Crystals of space group P-3m1 that contain sulfur: lattice parameter a, formation energy and band gap

Here are 8 crystals of space group P-3m1 that contain sulfur with their lattice parameter a, formation energy and band gap. The values were calculated with rev-vdW-DF2, using Quantum ESPRESSO.

| crystal | a (Å) | formation energy (eV/atom) | band gap (eV) |
|---|---|---|---|
| BeS | 3.469 | -1.1013 | 3.510 |
| ZrTiSe2S2 | 3.592 | -1.4278 | 0.000 |
| Ga2Ge2S5 | 3.661 | -0.5024 | 0.000 |
| Al2SeS | 3.670 | -0.8656 | 1.260 |
| Ga2SeS | 3.696 | -0.6343 | 1.029 |
| In2SeS | 3.973 | -0.5427 | 0.420 |
| Sb4SeS | 4.120 | -0.1148 | 0.000 |
| Bi4SeS | 4.173 | -0.1860 | 0.000 |

The formation energy and the lattice parameter a mostly move together in this table, with a higher formation energy usually meaning a larger lattice parameter a. Compare Ga2Ge2S5 with Ga2SeS: the formation energy is -0.5024 eV/atom for Ga2Ge2S5 and -0.6343 eV/atom for Ga2SeS, so Ga2Ge2S5 has the higher formation energy. Even so, its lattice parameter a of 3.661 Å is smaller than the 3.696 Å of Ga2SeS.

Look at Al2SeS 3.670 Å, Ga2SeS 3.696 Å, In2SeS 3.973 Å, where just one element goes down the periodic table within its group. The lattice parameter a increases throughout. Of the crystals in the table, Bi4SeS has the largest lattice parameter a (4.173 Å) and BeS the smallest lattice parameter a (3.469 Å).